# Calculation of formation energy and Fermi velocity for crystals that contain nitrogen

The formation energy and Fermi velocity of 9 crystals that contain nitrogen have been calculated with r2SCAN+SOC, using the unnamed code. The results are collected in the following table.

```
crystal	structure	formation energy (eV/atom)	mean Fermi velocity (×10⁵ m/s)
TaMoN2	Pmm2	-0.873	4.47
HfWN2	P3m1	-0.695	2.05
WN	rock salt	0.331	7.62
YHfN2	R-3m	-1.984	9.08
InCu2N	R-3m	0.513	5.74
InCd2N	R-3m	0.335	5.33
WN	wurtzite	-0.109	3.84
Hf2N	CdI2 type	-1.364	3.29
AlWN2	P3m1	-0.725	2.37
```

The Fermi velocity does not follow the formation energy in any clear way here. A mean formation energy of -1.348 eV/atom is found for the 3 crystals that contain hafnium, compared with -0.088 eV/atom for the rest. For InCu2N a formation energy of 0.513 eV/atom was obtained, the highest in the set, and for YHfN2 one of -1.984 eV/atom, the lowest.